### Table of lattice parameter b, lattice parameter c and volume per atom for crystals of space group C222 that contain oxygen

Calculations with CHGNet 0.3.0 in the chgnet package gave the lattice parameter b, lattice parameter c and volume per atom of 8 crystals of space group C222 that contain oxygen. The table shows the results.

<table>
<tr><th>crystal</th><th>b (Å)</th><th>c (Å)</th><th>volume per atom (Å³)</th></tr>
<tr><td>ZrHfTi2O8</td><td>10.27</td><td>5.5389</td><td>13.127</td></tr>
<tr><td>HfTiV2O8</td><td>10.05</td><td>5.4112</td><td>12.251</td></tr>
<tr><td>HfTi3O8</td><td>9.94</td><td>5.4616</td><td>12.341</td></tr>
<tr><td>Si2GeO6</td><td>9.13</td><td>5.6625</td><td>14.900</td></tr>
<tr><td>Ti3NbO8</td><td>9.79</td><td>5.4713</td><td>12.203</td></tr>
<tr><td>ZrHfMo2O8</td><td>10.64</td><td>5.6400</td><td>14.118</td></tr>
<tr><td>ZrHfTa2O8</td><td>10.33</td><td>5.6804</td><td>13.901</td></tr>
<tr><td>Hf2GeO6</td><td>10.06</td><td>6.4712</td><td>21.926</td></tr>
</table>

In most cases, a larger volume per atom comes with a larger lattice parameter c. HfTiV2O8 and Ti3NbO8 break the pattern. The volume per atom is 12.251 Å³ for HfTiV2O8 and 12.203 Å³ for Ti3NbO8. The lattice parameter c is 5.4112 Å for HfTiV2O8 and 5.4713 Å for Ti3NbO8, so that of HfTiV2O8 is smaller. In this table, the lattice parameter c of Hf2GeO6 is the largest, at 6.4712 Å. That of HfTiV2O8 is the smallest, at 5.4112 Å.